For each of 9 films that contain magnesium the table gives mean nearest-neighbour distance, ionisation energy and electron affinity from LDA calculations run in the unnamed code.

```
crystal             crystal structure                     film  mean nearest-neighbour distance (Å)  ionisation energy (eV)  electron affinity (eV)
MgCdS2(11-20)                    P3m1                    4.0 Å                                 2.37                   6.622                    3.78
MgSiO3(11-20)                     R-3                    7.1 Å                                 1.75                   6.937                    3.37
Mg2CdHg2Te3S2(010)                 Cm                    6.5 Å                                 2.56                   5.695                    4.11
Mg4SiGe(101)                   P4/mmm                   14.5 Å                                 2.69                   3.442                    3.15
MgSnTeS(11-20)                    R3m                   14.2 Å                                 2.61                   4.743                    3.82
Mg2ZnCdO4(11-20)                 P3m1                    8.2 Å                                 1.93                   5.912                    4.29
MgSnN2(11-20)                     R3m                    5.1 Å                                 1.98                   5.148                    5.05
MgCd3O4(10-10)                      –  12 Å, Mg at the surface                                 2.04                   5.471                    4.92
MgV2O6(110)                      C2/m                    6.4 Å                                 1.72                   7.746                    5.10
```

Crystals with a larger mean nearest-neighbour distance tend to have a lower ionisation energy. An exception: MgCdS2(11-20) has a larger mean nearest-neighbour distance than MgSnN2(11-20) (2.37 Å against 1.98 Å), yet its ionisation energy is higher (6.622 eV against 5.148 eV). The mean nearest-neighbour distance ranges from 1.72 Å for MgV2O6(110) to 2.69 Å for Mg4SiGe(101).